**Results for crystals that contain zirconium: Young's modulus and Poisson's ratio**

This table contains calculated values of Young's modulus and Poisson's ratio for 9 crystals that contain zirconium. The calculations used PET-OMAD-S and were carried out in UPET 0.3.1. The calculations leave open whether every crystal here can be made. Several may exist only on paper.

| crystal | Young's modulus (GPa) | Poisson's ratio |
|---|---|---|
| ZrHf4N5 (R-3m) | 382.5 | 0.2538 |
| ZrTi2N3 (Immm) | 355.6 | 0.2703 |
| ZrNb2CN2 (P3m1) | 338.4 | 0.2874 |
| Zr5MoN6 (P-6m2) | 329.6 | 0.2758 |
| SrZrB4C4 (P4/m) | 306.7 | 0.2100 |
| Zr3Ge3N8 (R-3m) | 283.8 | 0.2729 |
| ZrPtSi (Pnma) | 238.2 | 0.2770 |
| ZrHfO4 (I4_1/a) | 201.7 | 0.3153 |
| ZrNbSiC (R3m) | 155.1 | 0.3400 |

Young's modulus and Poisson's ratio tend to move in opposite directions in this table. The tendency does not hold for ZrNb2CN2 compared with Zr3Ge3N8. Although the Young's modulus of ZrNb2CN2 is higher (338.4 GPa against 283.8 GPa), its Poisson's ratio, 0.2874, is higher than the 0.2729 of Zr3Ge3N8. The highest Poisson's ratio in the table belongs to ZrNbSiC (0.3400), the lowest to SrZrB4C4 (0.2100).